We calculated the density of states near the Fermi level and Fermi velocity of 10 crystals of space group P6_3/mmc with PW91 in FLEUR. The table reports the results. The calculations start from structures relaxed with another method, PBEsol. Unlike the other columns, the mean atomic mass requires no calculation beyond the formula.

| crystal | DOS within 0.2 eV of the Fermi level (states/eV per atom) | mean atomic mass (u) | mean Fermi velocity (×10⁵ m/s) |
|---|---|---|---|
| Au | 0.289 | 197.0 | 13.063 |
| In | 0.451 | 114.8 | 10.456 |
| Cu | 0.306 | 63.5 | 9.822 |
| InC | 0.453 | 63.4 | 5.999 |
| NbC | 0.452 | 52.5 | 5.889 |
| AlC | 0.489 | 19.5 | 4.812 |
| CoSi | 0.819 | 43.5 | 3.453 |
| Co | 0.883 | 58.9 | 3.289 |
| FeGe | 1.070 | 64.2 | 2.738 |
| Ni | 1.702 | 58.7 | 2.174 |

Crystals with a higher Fermi velocity tend to have a lower density of states near the Fermi level. One exception is In. Its Fermi velocity of 10.456 ×10⁵ m/s exceeds the 9.822 ×10⁵ m/s of Cu, but its density of states near the Fermi level (0.451 states/eV per atom) is higher than that of Cu (0.306 states/eV per atom). The Fermi velocity is highest for Au (13.063 ×10⁵ m/s). It is lowest for Ni (2.174 ×10⁵ m/s).